# Crystals of space group P4/mmm: minimum optical phonon frequency, shear modulus and elastic constant C12

What follows is a table of 8 crystals of space group P4/mmm, each given with its minimum optical phonon frequency, shear modulus and elastic constant C12. None of these figures was measured: they come from calculations with MACE-MPA-0, carried out in MACE.

```
crystal   min. optical phonon at Γ (cm⁻¹)  shear modulus (GPa)  C12 (GPa)
NaGa6Pd                             43.65                 15.9      28.35
KLaTa2O6                           -37.71                 66.8     107.60
In2ICl                             -60.56                  5.8      19.58
GdYN2                              129.17                113.5      76.92
Al5CoRu4                            78.53                118.3     110.43
MnFe4Co3                           109.84                 92.9     137.91
CuAu                               138.21                 33.4     110.92
MoTeO6                            -223.77                106.8       7.66
```

The spread in elastic constant C12 is bounded by MoTeO6, at 7.66 GPa, and MnFe4Co3, at 137.91 GPa. There is a general tendency for the minimum optical phonon frequency to be higher where the elastic constant C12 is higher. The trend fails for Al5CoRu4 against GdYN2: Al5CoRu4 leads in elastic constant C12 (110.43 GPa against 76.92 GPa), but its minimum optical phonon frequency is lower (78.53 cm⁻¹ against 129.17 cm⁻¹).

A negative entry among the phonon frequencies above should be read as an imaginary frequency. Such a frequency shows that the crystal is not stable in the arrangement considered here.